**Table of Poisson's ratio, longitudinal speed of sound and transverse speed of sound for crystals of space group P4/mmm that contain selenium**

Calculated values of the Poisson's ratio, longitudinal speed of sound and transverse speed of sound for 16 crystals of space group P4/mmm that contain selenium are collected in the table. The calculations used PBEsol in Quantum ESPRESSO 7.5.

```
crystal   Poisson's ratio  longitudinal speed of sound (km/s)  transverse speed of sound (km/s)
Mg2SeS             0.2195                                6.22                             3.728
Ca2SeS             0.2248                                5.68                             3.385
Sr2SeS             0.2339                                4.65                             2.743
GeSnSe2            0.2359                                4.30                             2.526
Sr2TeSe            0.2406                                3.90                             2.278
Ba2SeO             0.2596                                4.06                             2.311
Pb2TeSe            0.2621                                3.23                             1.832
Ba2SeS             0.2628                                3.99                             2.261
Ba2TeSe            0.2634                                3.47                             1.969
La2PSe             0.2650                                4.82                             2.727
SrPbSe2            0.2689                                3.62                             2.034
Pb2SeS             0.2705                                3.48                             1.951
BaPbSe2            0.2854                                3.41                             1.866
K4SeS              0.2903                                3.86                             2.096
Cd3SnSe4           0.3090                                3.91                             2.053
Y2SeS              0.3138                                5.19                             2.704
```

The transverse speed of sound ranges from 1.832 km/s for Pb2TeSe to 3.728 km/s for Mg2SeS. A higher longitudinal speed of sound mostly goes with a higher transverse speed of sound in this table.

Y2SeS goes against this tendency. Its longitudinal speed of sound is higher than that of Sr2SeS (5.19 km/s against 4.65 km/s), yet its transverse speed of sound, 2.704 km/s, is lower than the 2.743 km/s of Sr2SeS. Averaged over the 4 crystals that contain lead, the transverse speed of sound is 1.921 km/s, compared with 2.565 km/s for the rest. For Mg2SeS 3.728 km/s, Ca2SeS 3.385 km/s, Sr2SeS 2.743 km/s, Ba2SeS 2.261 km/s, where a single element moves down its group, the transverse speed of sound falls every time.